### Calculated maximum gap near the Fermi level, distance to the site's neighbours and change in volume per atom of point defects in crystals that contain sulfur

The table below lists maximum gap near the Fermi level, distance to the site's neighbours and change in volume per atom for 18 point defects in crystals that contain sulfur, all calculated with PBEsol in VASP.

<table>
<tr><th>crystal</th><th>crystal structure</th><th>defect</th><th>max. gap near the Fermi level (eV)</th><th>mean distance to neighbours (Å)</th><th>change in volume (%)</th></tr>
<tr><td>ZnCu2GeS4</td><td>I-42m</td><td>Ga-doped, cell of 40 atoms</td><td>0.52</td><td>2.283</td><td>-0.02</td></tr>
<tr><td>KPt2S3</td><td>R-3m</td><td>P-doped, cell of 24 atoms</td><td>0.37</td><td>2.289</td><td>0.57</td></tr>
<tr><td>ZnS</td><td>Imm2</td><td>12.5% P, +0.75% biaxial strain in the (110) plane</td><td>1.65</td><td>2.302</td><td>-0.04</td></tr>
<tr><td>AlGaS3</td><td>R-3</td><td>12.5% Si</td><td>1.35</td><td>2.402</td><td>-0.13</td></tr>
<tr><td>Zn3CdSeS3</td><td>R3m</td><td>16.7% Au</td><td>0.76</td><td>2.458</td><td>1.32</td></tr>
<tr><td>MgZn2CdS4</td><td>R3m</td><td>In-doped, cell of 32 atoms</td><td>1.32</td><td>2.567</td><td>2.75</td></tr>
<tr><td>MgS</td><td>wurtzite</td><td>2.78% As</td><td>2.18</td><td>2.589</td><td>0.57</td></tr>
<tr><td>MgCd4Se4S</td><td>Imm2</td><td>12.5% As</td><td>0.60</td><td>2.595</td><td>-0.26</td></tr>
<tr><td>PtSnS</td><td>P2_13</td><td>Te-doped, cell of 24 atoms</td><td>0.50</td><td>2.637</td><td>2.72</td></tr>
<tr><td>GeSeS</td><td>Cc</td><td>8.33% Sb</td><td>0.55</td><td>2.646</td><td>-0.22</td></tr>
<tr><td>SrAgSF</td><td>P4/nmm</td><td>Bi-doped, cell of 32 atoms</td><td>1.43</td><td>2.672</td><td>0.29</td></tr>
<tr><td>K2MnS2</td><td>Ibam</td><td>12.5% Br</td><td>0.64</td><td>2.715</td><td>0.43</td></tr>
<tr><td>SnS2</td><td>I4_1/amd</td><td>As-doped, cell of 24 atoms</td><td>0.29</td><td>2.716</td><td>0.39</td></tr>
<tr><td>GeS</td><td>R3m</td><td>25% Sb</td><td>0.21</td><td>2.768</td><td>6.57</td></tr>
<tr><td>Cd5Se2S3</td><td>R3m</td><td>11.1% Cl</td><td>0.39</td><td>2.774</td><td>1.90</td></tr>
<tr><td>HfSO</td><td>P2_13</td><td>P-doped, cell of 24 atoms</td><td>1.91</td><td>2.908</td><td>0.27</td></tr>
<tr><td>Cd5Te4S</td><td>R3m</td><td>I-doped, cell of 30 atoms</td><td>0.26</td><td>3.022</td><td>1.76</td></tr>
<tr><td>RbYS2</td><td>R-3m</td><td>K-doped, cell of 28 atoms</td><td>2.16</td><td>3.245</td><td>-0.65</td></tr>
</table>

Sorting the table by distance to the site's neighbours does not bring the maximum gaps near the Fermi level into any clear order. Similar distance to the site's neighbours does not imply similar maximum gap near the Fermi level: P-doped KPt2S3 (2.289 Å, 0.37 eV) and ZnS with 12.5% P (2.302 Å, 1.65 eV) show this.